For this exercise we take 11 crystals that contain gallium and tabulate their shear modulus and mean nearest-neighbour distance. Every value was calculated with PBE+D3(BJ), using the unnamed code.

```
crystal,shear modulus (GPa),mean nearest-neighbour distance (Å)
Ga3InTe4 (P3m1),17,2.63
GaIn3TeSe3 (Cm),15,2.61
AlGaIn2TeSe3 (Cm),17,2.59
GaIn2Se3 (P1),16,2.53
AlGaTeSe (P3m1),18,2.53
GaSe (R3m),19,2.46
GaSe (P6_3mc),19,2.46
Ga4Se3S (P3m1),19,2.44
Li3AlGa2S6 (C2),21,2.33
Li3Al2GaS6 (C2),21,2.32
GaAgO2 (P4/mmm),24,2.08
```

The mean nearest-neighbour distance is largest for Ga3InTe4 (2.63 Å) and smallest for GaAgO2 (2.08 Å). Crystals with a larger mean nearest-neighbour distance tend, on the whole, to have a lower shear modulus. This does not hold for every pair. Although the mean nearest-neighbour distance of Ga3InTe4 (2.63 Å) is larger than that of GaIn2Se3 (2.53 Å), the shear modulus of Ga3InTe4 is higher: 17 GPa against 16 GPa.